The table lists the minimum direct gap and surface energy of 7 films that contain nitrogen. All values were calculated with PBE in CP2K.

| crystal | crystal structure | film | minimum direct gap (eV) | surface energy (J/m²) |
|---|---|---|---|---|
| InN(110) | zinc blende | 10.7 Å | 0.44 | 1.28 |
| Sc2AlInN4(010) | C2/m | 6.4 Å | 0.50 | 1.93 |
| LaY4N5(11-20) | R-3m | 3.5 Å | 0.86 | 1.36 |
| Sc4InN5(100) | I4/m | 14.4 Å | 1.32 | 1.47 |
| Sc3AlN4(010) | C2/m | 6.2 Å | 1.36 | 2.37 |
| ScAlN2(11-20) | R3m | 8.2 Å | 1.88 | 1.42 |
| ZrWN2O2(010) | Pc | 10.2 Å | 2.14 | 0.17 |

The minimum direct gap of ZrWN2O2(010) is the largest in this set, at 2.14 eV. At the other end, InN(110) has a minimum direct gap of 0.44 eV. Minimum direct gap and surface energy show no clear relation in this table. The 3 crystals that contain indium have a mean minimum direct gap of 0.75 eV. For the others, the mean is 1.56 eV.